## Calculated transverse speed of sound, Poisson's ratio, Young's modulus and density of crystals of space group P4/m

The table lists the transverse speed of sound, Poisson's ratio, Young's modulus and density of 6 crystals of space group P4/m, calculated with PBEsol in the unnamed plane-wave code.

```
crystal    transverse speed of sound (km/s)  Poisson's ratio  Young's modulus (GPa)  density (g/cm³)
Li2NbBiO6                               3.6           0.2674                  185.7             5.69
Li2NbSbO6                               4.5           0.2361                  244.2             4.81
Li2TaNbO6                               4.3           0.2285                  253.1             5.66
Li2NbVO6                                5.1           0.2259                  261.9             4.08
VCrNi8                                  3.5           0.3061                  285.7             9.01
LuYB4C4                                 4.7           0.2175                  321.8             6.07
```

Of these, VCrNi8 has the highest density (9.01 g/cm³) and Li2NbVO6 the lowest density (4.08 g/cm³). Where the transverse speed of sound is higher, the density tends to be lower. Compare LuYB4C4 and Li2TaNbO6: LuYB4C4 has the higher transverse speed of sound (4.7 km/s, 4.3 km/s), but the higher density (6.07 g/cm³, 5.66 g/cm³).